# Ionisation energy, electron affinity and minimum direct gap of films that contain mercury

For 6 films that contain mercury we calculated the ionisation energy, electron affinity and minimum direct gap with HSE06, using VASP 6.6.1. The results are collected in the table below. Structural relaxation was done separately, with PBE, ahead of the calculations reported here.

\begin{tabular}{lrrrrr}
\hline
crystal & crystal structure & film & ionisation energy (eV) & electron affinity (eV) & minimum direct gap (eV) \\
\hline
CdHgS2(11-20) & R3m & 8.4 Å & 6.412 & 4.41 & 2.000 \\
Cd2HgSeS2(11-20) & P3m1 & 8.5 Å & 6.328 & 4.30 & 2.031 \\
Cu2HgI4(101) & I-42m & 5.6 Å & 6.254 & 3.90 & 2.351 \\
HgS(10-10) & P6\_3mc & 7.4 Å & 6.130 & 4.84 & 1.288 \\
Hg2SeS(10-10) & P6\_3mc & 7.5 Å & 5.991 & 4.88 & 1.115 \\
HgSe(110) & zinc blende & 8.9 Å & 5.867 & 4.60 & 1.266 \\
\hline
\end{tabular}

The table shows an inverse tendency between minimum direct gap and electron affinity. A larger minimum direct gap mostly comes with a smaller electron affinity. HgS(10-10) and HgSe(110) go against this tendency. The minimum direct gap of HgS(10-10) (1.288 eV) is larger than that of HgSe(110) (1.266 eV), yet its electron affinity (4.84 eV) is larger than the electron affinity of HgSe(110) (4.60 eV). Of the crystals listed, Cu2HgI4(101) has the largest minimum direct gap (2.351 eV) and Hg2SeS(10-10) has the smallest minimum direct gap (1.115 eV).